### Computed maximum atomic spin moment, gap between filled and empty levels and defect formation energy in point defects in crystals that contain oxygen

The table lists the maximum atomic spin moment, gap between filled and empty levels and defect formation energy of 8 point defects in crystals that contain oxygen, calculated with PBE in GPAW 26.7.0.

```
crystal    crystal structure                                      defect  max. spin moment of an atom (μB)  gap between filled and empty levels (eV)  defect formation energy (eV)
LaCr2BO6                 R32         Cr-on-La antisite, cell of 40 atoms                              2.53                                      0.81                           2.9
Na2SeO4                 Fddd           Na interstitial, cell of 29 atoms                              0.20                                      0.52                           0.4
In2Si2O7                C2/m                Si vacancy, cell of 32 atoms                              0.62                                      0.21                          14.8
MgCdSn2O6                 Cm  Sn vacancy (site 2 of 2), cell of 29 atoms                              0.52                                      0.05                          10.5
KIO4                  I4_1/a                 K vacancy, cell of 23 atoms                              0.07                                      0.02                           6.0
Ba2TiO4               I4/mmm                Ba vacancy, cell of 34 atoms                              0.11                                      0.00                           7.4
SrTiO3      cubic perovskite                Sr vacancy, cell of 34 atoms                              0.07                                      0.00                           8.3
GeSnO4                  Cmmm                Ge vacancy, cell of 23 atoms                              0.34                                      0.00                          11.0
```

Crystals with a larger gap between filled and empty levels tend to have a larger maximum atomic spin moment as well. The trend does not hold everywhere. Compared with the Sn vacancy in MgCdSn2O6, the Na interstitial in Na2SeO4 has a larger gap between filled and empty levels (0.52 eV against 0.05 eV), but its maximum atomic spin moment is smaller (0.20 μB against 0.52 μB). The K vacancy in KIO4 is another exception: it has the larger gap between filled and empty levels (0.02 eV against 0.00 eV for the Ge vacancy in GeSnO4), yet its maximum atomic spin moment is smaller, at 0.07 μB compared with 0.34 μB.